Calculation of gap between filled and empty levels and change in volume per atom for point defects in crystals that contain oxygen

Below, 7 point defects in crystals that contain oxygen are listed together with their gap between filled and empty levels and change in volume per atom, which were obtained from LDA calculations in GPAW 26.7.0.

```
crystal  crystal structure                      defect  gap between filled and empty levels (eV)  change in volume (%)
ZrSO                 P2_13  Cl-doped, cell of 24 atoms                                     0.000                  4.86
HfSiO4            I4_1/amd  Zr-doped, cell of 36 atoms                                     4.905                  0.15
SnO2                rutile                      25% Ge                                     0.000                 33.92
GeO2                P3_221                    16.7% Al                                     0.034                  0.68
SiO2              P4_12_12                     6.25% F                                     0.000                  6.59
TaNbO5                P2/m                        5% N                                     0.585                  3.22
Zn5CdO6               P3m1                      20% Mg                                     0.446                  0.44
```

Where the change in volume per atom is larger, the gap between filled and empty levels is mostly smaller. This tendency is not followed by TaNbO5 with 5% N and GeO2 with 16.7% Al. Although TaNbO5 with 5% N has the larger change in volume per atom (3.22 %, compared with 0.68 % for GeO2 with 16.7% Al), its gap between filled and empty levels of 0.585 eV is larger than the 0.034 eV of GeO2 with 16.7% Al.